Calculations with r2SCAN in VASP provide the volume per atom and density of 11 crystals that contain gold, which are set out in the table below. The mean atomic mass requires no calculation, since it is fixed by the chemical formula alone.

```
crystal        structure  volume per atom (Å³)  density (g/cm³)  mean atomic mass (u)
YTi2AuO6          Pmn2_1                11.931            6.647                    48
NaAuRe2O8            I-4                13.852            7.196                    60
AlNi2Au            F-43m                12.923           10.965                    85
Au3SbO4            P-43n                15.459           10.428                    97
Co2Cu2AgAuSn2       Pmmm                14.810           11.033                    98
ZnAgAuGeTe4          I-4                30.190            6.554                   119
Au2Se3              Fdd2                23.776            8.812                   126
Au3PTe4            I-42m                29.620            7.935                   142
Au3Se2           P-42_1m                22.503           11.051                   150
AuPdSnBi            P3m1                22.795           11.493                   158
In2AuBi            F-43m                25.409           10.384                   159
```

As a rough tendency, rather than a strict rule, the mean atomic mass is higher for those crystals whose volume per atom is larger. ZnAgAuGeTe4 runs against this tendency: its volume per atom of 30.190 Å³ is larger than that of AuPdSnBi (22.795 Å³), yet its mean atomic mass, 119 u, is lower than the 158 u found for AuPdSnBi. The comparison of Au2Se3 with Au3Se2 gives a further exception. Here the larger volume per atom belongs to Au2Se3 (23.776 Å³, against 22.503 Å³ for Au3Se2), while the mean atomic mass of Au2Se3, at 126 u, is lower than the 150 u found for Au3Se2. Taken as a group, the 3 crystals that contain oxygen show a mean volume per atom of 13.747 Å³, compared with 22.753 Å³ for the others. Of all the crystals listed, ZnAgAuGeTe4 shows the largest volume per atom (30.190 Å³), while the smallest volume per atom belongs to YTi2AuO6 (11.931 Å³).